Given below are surface energy and mean nearest-neighbour distance of 10 films with (11-20) faces, as calculated with PET-MAD-S 1.6 using UPET 0.3.1.

```
crystal          crystal structure    film  surface energy (J/m²)  mean nearest-neighbour distance (Å)
TaWN2(11-20)                 P-6m2   4.3 Å                    2.6                                 2.09
Ta2AsP(11-20)                P-6m2   6.6 Å                    2.3                                 2.49
MoSiC2(11-20)                  R3m   9.3 Å                    2.1                                 1.88
ZrHf5(11-20)                 P-6m2   9.5 Å                    2.1                                 3.06
SiC2(11-20)                  P-3m1   5.8 Å                    1.3                                 1.57
CdCu2Sn(11-20)               P-6m2   4.2 Å                    0.9                                 2.54
CaSi2(11-20)             CdI2 type   7.8 Å                    0.8                                 2.62
Al2InPN2(11-20)               P3m1   3.5 Å                    0.7                                 1.91
MgTe(11-20)               wurtzite  13.7 Å                    0.3                                 2.76
AlGaAsN(11-20)                P3m1   3.6 Å                    0.1                                 1.95
```

The mean nearest-neighbour distance and the surface energy appear unrelated here. MoSiC2(11-20) and Al2InPN2(11-20) have nearly the same mean nearest-neighbour distance (1.88 Å and 1.91 Å), but their surface energy differs clearly: 2.1 J/m² against 0.7 J/m². The mean nearest-neighbour distance ranges from 1.57 Å for SiC2(11-20) to 3.06 Å for ZrHf5(11-20).